# Computed maximum gap near the Fermi level and maximum atomic spin moment, point defects in crystals that contain silicon

For each of 6 point defects in crystals that contain silicon, the maximum gap near the Fermi level and maximum atomic spin moment were calculated with PBE+D3 using VASP and are given in the table below. Structures: relaxed in advance with PBE, not with the method used for these values.

| crystal | crystal structure | defect | max. gap near the Fermi level (eV) | max. spin moment of an atom (μB) |
|---|---|---|---|---|
| Si2GeO6 | C2 | Al-doped, cell of 36 atoms | 4.435 | 0.2 |
| SiO2 | I-42d | middle pair of N dopants, cell of 24 atoms | 3.876 | 0.6 |
| Si5GeN8 | I-4 | Si vacancy (site 1 of 2), cell of 27 atoms | 2.821 | 0.5 |
| Si3N4 | I-43d | 6.25% C | 2.385 | 0.3 |
| Si3Ge3N8 | Pm | Ge vacancy (site 2 of 3), cell of 41 atoms | 2.385 | 0.7 |
| SiC | P6_3mc | C interstitial, cell of 73 atoms | 0.907 | 0.3 |

The maximum gap near the Fermi level is largest for Al-doped Si2GeO6, at 4.435 eV, and smallest for the C interstitial in SiC, at 0.907 eV. Sorting by maximum gap near the Fermi level gives no clear ordering of the maximum atomic spin moment.